# Crystals of four elements and their calculated mean nearest-neighbour distance, band gap and density

Calculations with LAK in VASP have given us the mean nearest-neighbour distance, band gap and density of 18 crystals of four elements, which are set out in the table below. We list the mean atomic mass only for reference, since it follows from the chemical formula and not from the calculations.

```
crystal      structure  mean nearest-neighbour distance (Å)  mean atomic mass (u)  band gap (eV)  density (g/cm³)
Al6SbAs3N2        P3m1                                2.207                 44.70            0.0              3.8
TaNb2VO8          Cmmm                                2.010                 45.47            0.0              6.3
NbPt4MoSi6          Pm                                2.453                 94.81            0.0             10.3
CoPd2PtSi4          Pm                                2.376                 72.40            0.0              8.4
GaIn4As2N3         R3m                                2.256                 72.09            0.0              6.0
CoIr2RuSi8        P2/m                                2.358                 64.09            0.0              7.3
Zr3TaSi2Ge2         Pm                                2.638                 82.01            0.0              7.6
SrPbPBr           Pmm2                                2.856                101.42            0.4              3.9
Pb4TeSe2S       I4/mmm                                3.093                143.30            0.9              7.4
ScAlInN3          P3m1                                2.189                 38.13            2.3              5.8
Al2GaInN4           Cm                                1.936                 36.82            2.4              5.0
CsLuSeS           P2/m                                2.975                104.73            2.4              5.7
Sr2TiSnO6         Pmm2                                2.130                 43.78            2.6              5.6
Sc2AlBiO6           R3                                2.021                 42.19            3.3              5.9
Ba2NbInO6        Fm-3m                                2.232                 57.84            3.9              6.4
KScZr2O6          Amm2                                2.100                 36.25            4.0              4.2
KYHf2O6           Amm2                                2.140                 58.10            4.7              7.0
Li2HIO            Pnma                                1.706                 31.56            4.9              2.7
```

As the mean atomic mass becomes higher, the mean nearest-neighbour distance generally becomes larger as well, though a few crystals may depart from this pattern. This tendency does not hold everywhere. TaNb2VO8 has a higher mean atomic mass than ScAlInN3 (45.47 u against 38.13 u), yet its mean nearest-neighbour distance of 2.010 Å is smaller than the 2.189 Å of ScAlInN3.